Below you find the mean nearest-neighbour distance and net spin moment per atom for 12 crystals that contain oxygen. The numbers are calculated values. We used PBE in Quantum ESPRESSO.

| crystal | structure | mean nearest-neighbour distance (Å) | net moment per atom (μB) |
|---|---|---|---|
| Co2SiO4 | spinel | 1.79 | 0.857 |
| Ca2TiCrO6 | P4/mmm | 2.06 | 0.200 |
| HfVO4 | P-4m2 | 1.98 | 0.167 |
| Cu4SeSO10 | Cm | 1.71 | 0.028 |
| MnO | R-3m | 2.22 | 0.000 |
| Ti3VO8 | C2/m | 1.94 | 0.083 |
| NaFe2O3 | P-3m1 | 2.14 | 1.500 |
| ScFeO3 | R-3 | 1.98 | 0.000 |
| V3WO8 | Cmmm | 1.94 | 0.412 |
| FeO | R-3m | 2.15 | 0.000 |
| Sr2ZrRuO6 | C2/m | 2.12 | 0.200 |
| Ca2CoReO6 | I4/m | 2.03 | 0.200 |

There is no clear link between the net spin moment per atom and the mean nearest-neighbour distance here. The mean nearest-neighbour distance spans a range from 1.71 Å for Cu4SeSO10 to 2.22 Å for MnO.